The table below lists the mean nearest-neighbour distance and surface energy of 15 films with (11-20) faces, calculated with PET-MAD-S 1.6 in UPET 0.3.1.

```
crystal             crystal structure    film  mean nearest-neighbour distance (Å)  surface energy (J/m²)
MgZnHgTe3(11-20)                 P3m1   6.7 Å                                 2.69                  0.310
Cs2SnF6(11-20)                  P-3m1   9.4 Å                                 2.19                  0.357
GaInBiAs(11-20)                   R3m   4.5 Å                                 2.54                  0.392
Ga2SbAs(11-20)                    R3m   4.2 Å                                 2.47                  0.480
In2PN(11-20)                     P3m1   7.6 Å                                 2.20                  0.516
AlGaInSb3(11-20)                 P3m1   6.6 Å                                 2.68                  0.559
AuPdSn2(11-20)                  P-3m1   4.2 Å                                 2.68                  0.704
CaAlAs(11-20)                    P3m1   7.9 Å                                 2.64                  0.752
Al3Ga2SbAs4(11-20)                R3m   6.1 Å                                 2.46                  0.758
Li3N(11-20)                    P6/mmm  12.6 Å                                 1.95                  0.891
Si2GeC(11-20)                     R3m   5.1 Å                                 2.05                  0.938
MgZn3O4(11-20)                   P3m1   6.5 Å                                 1.90                  1.251
InAlN2(11-20)                     R3m   8.3 Å                                 1.91                  1.576
NbSiC2(11-20)                  P6_3mc   8.0 Å                                 1.90                  2.007
ZrBeB(11-20)                    P-6m2   5.1 Å                                 2.08                  3.020
```

- Of the crystals listed, ZrBeB(11-20) has the highest surface energy (3.020 J/m²) and MgZnHgTe3(11-20) the lowest (0.310 J/m²).
- On the whole, the mean nearest-neighbour distance tends to fall as the surface energy rises.
- The tendency does not hold for AuPdSn2(11-20) and Cs2SnF6(11-20). The surface energy is 0.704 J/m² for AuPdSn2(11-20) and 0.357 J/m² for Cs2SnF6(11-20), while the mean nearest-neighbour distance is 2.68 Å and 2.19 Å respectively, so the mean nearest-neighbour distance of AuPdSn2(11-20) is larger.
- The comparison of CaAlAs(11-20) with In2PN(11-20) also runs counter to the trend. With 0.752 J/m², CaAlAs(11-20) has the higher surface energy (the value for In2PN(11-20) is 0.516 J/m²), but its mean nearest-neighbour distance of 2.64 Å is larger than the 2.20 Å obtained for In2PN(11-20).